## Calculated volume per atom, maximum zone-centre phonon frequency without LO shift and elastic constant C33 of crystals of space group R3m

The table below lists the volume per atom, maximum zone-centre phonon frequency without LO shift and elastic constant C33 I have calculated so far for 6 crystals of space group R3m, using MACE-MPA-0 in MACE.

\begin{tabular}{lrrr}
\hline
crystal & volume per atom (Å³) & max. phonon at Γ, no LO shift (cm⁻¹) & C33 (GPa) \\
\hline
B2PN & 9.0 & 766.79 & 522 \\
YAlO3 & 10.3 & 740.41 & 176 \\
Al4AsP2N & 18.7 & 661.36 & 204 \\
HfGe2Sn & 28.9 & 185.63 & 67 \\
In5Au2Sb7 & 34.2 & 175.37 & 64 \\
La2AgIrSb2 & 27.9 & 138.41 & 67 \\
\hline
\end{tabular}

On the whole, a lower elastic constant C33 is mostly found in the crystals whose volume per atom is larger. The trend fails for Al4AsP2N and YAlO3. Al4AsP2N leads in volume per atom, 18.7 Å³ to 10.3 Å³, and yet its elastic constant C33 of 204 GPa is higher than the 176 GPa of YAlO3.